### Point defects in crystals that contain copper: change in volume per atom and distance to the site's neighbours

For 18 point defects in crystals that contain copper, the change in volume per atom and distance to the site's neighbours given below were calculated with LDA using GPAW 26.7.0.

| crystal | crystal structure | defect | change in volume (%) | mean distance to neighbours (Å) |
|---|---|---|---|---|
| Ga4CuRu | Pmmm | Pt-doped, cell of 24 atoms | 0.06 | 2.589 |
| Cu2TeSe | P3m1 | 11.1% Cl | 0.46 | 2.529 |
| CuAsN2 | I-42d | Sn-doped, cell of 32 atoms | 2.05 | 2.023 |
| Cu | fcc | 6.25% Be | -1.46 | 2.456 |
| YCu4Pt | F-43m | Ag-doped, cell of 24 atoms | 1.84 | 2.514 |
| Ga2Cu | P4/mmm | Ni-doped, cell of 24 atoms | -0.96 | 2.592 |
| NiCu | P4/mmm | 25% Pt | 6.95 | 2.509 |
| Mg4CdCuO6 | P2/m | 16.7% N | 0.48 | 2.132 |
| Cu2AuBi3 | P-3m1 | 25% Li | 0.75 | 2.822 |
| AlCu | C2/m | 20% Ga | 0.20 | 2.646 |
| Al4CuRu | P4/mmm | 12.5% Zn | -0.69 | 2.728 |
| CuS2 | Pa-3 | Br-doped, cell of 24 atoms | 1.89 | 2.328 |
| Cu2GePbS4 | I-4 | 25% Pt, −1.2% biaxial strain in the (001) plane | -2.35 | 2.429 |
| CuBS2 | I-42d | 25% Zn | 1.15 | 2.271 |
| GaCuSe2 | I-42d | Zn-doped, cell of 32 atoms | -0.47 | 2.400 |
| NaCu4S4 | P-3m1 | 25% Cl | 8.15 | 2.568 |
| Al2Cu | I4/mcm | 12.5% Pt | 1.61 | 2.555 |
| AlInCu2O4 | P2/m | 12.5% As | 5.39 | 2.454 |

Cu2AuBi3 with 25% Li has the largest distance to the site's neighbours in the table, at 2.822 Å, and Sn-doped CuAsN2 the smallest, at 2.023 Å. The change in volume per atom of these crystals shows no clear dependence on their distance to the site's neighbours. The distance to the site's neighbours of Ag-doped YCu4Pt (2.514 Å) is close to that of NiCu with 25% Pt (2.509 Å), while the change in volume per atom is 1.84 % and 6.95 % respectively.